**Films that contain aluminium: surface energy and mean nearest-neighbour distance**

We calculated the surface energy and mean nearest-neighbour distance of 10 films that contain aluminium. The method was MACE-MPA-0, and the program was MACE 0.3.16.

| crystal | crystal structure | film | surface energy (J/m²) | mean nearest-neighbour distance (Å) |
|---|---|---|---|---|
| Al6NiPt2Ru3(010) | Cmmm | 6.4 Å | 1.65 | 2.56 |
| Ti3Al2Ga(001) | P2/m | 13.9 Å | 1.58 | 2.76 |
| InAlN2(11-20) | P3m1 | 10.0 Å | 1.27 | 1.93 |
| Al4GeO8(001) | C2/m | 22.9 Å | 1.27 | 1.81 |
| Al2CoAg(110) | P4mm | 4.5 Å | 1.03 | 2.49 |
| Al6Ag(100) | C2/m | 13.0 Å | 0.95 | 2.80 |
| AlP(110) | zinc blende | 11.7 Å | 0.85 | 2.34 |
| Al3CuAg(11-20) | P3m1 | 8.4 Å | 0.82 | 2.54 |
| AlAs(110) | zinc blende | 12.0 Å | 0.65 | 2.45 |
| AlInSbAs(11-20) | R3m | 3.9 Å | 0.21 | 2.54 |

We see no clear link between the surface energy and the mean nearest-neighbour distance in these data.